Crystals of two elements: Debye temperature, shear modulus and minimum optical phonon frequency

For 13 crystals of two elements, the Debye temperature, shear modulus and minimum optical phonon frequency were calculated in LAMMPS at the EAM level and are listed in the table.

\begin{tabular}{lrrrr}
\hline
crystal & structure & elastic Debye temperature (K) & shear modulus (GPa) & min. optical phonon at Γ (cm⁻¹) \\
\hline
FeNi2 & P2/m & 587 & 137 & 146.3 \\
TiMo7 & P2/m & 455 & 112 & 109.7 \\
Fe4Pd & R-3m & 408 & 71 & 168.6 \\
FeCo4 & I4/mmm & 370 & 53 & 120.1 \\
CoCu3 & I4/mmm & 367 & 56 & 183.1 \\
Co3Pd2 & P-3m1 & 347 & 59 & 35.0 \\
Co2Ag & I4/mmm & 330 & 51 & 124.0 \\
Fe3Pd & C2/m & 320 & 45 & 80.4 \\
CuPd3 & Cmmm & 292 & 50 & 75.2 \\
Pd5Mo & P-62m & 248 & 38 & 71.6 \\
Ni2Au & Immm & 227 & 34 & 117.2 \\
ZrAg5 & P4/mmm & 209 & 26 & 59.9 \\
Ta7Cu6 & R-3m & 199 & 30 & 21.2 \\
\hline
\end{tabular}

Of all entries, CoCu3 reaches the highest minimum optical phonon frequency with 183.1 cm⁻¹, while Ta7Cu6 stays at 21.2 cm⁻¹, the lowest value listed. There is a general tendency for the Debye temperature to be higher in crystals where the minimum optical phonon frequency is higher. An exception appears with Ni2Au, whose minimum optical phonon frequency of 117.2 cm⁻¹ exceeds that of Co3Pd2 (35.0 cm⁻¹). Its Debye temperature, 227 K, is nevertheless lower than that of Co3Pd2, 347 K.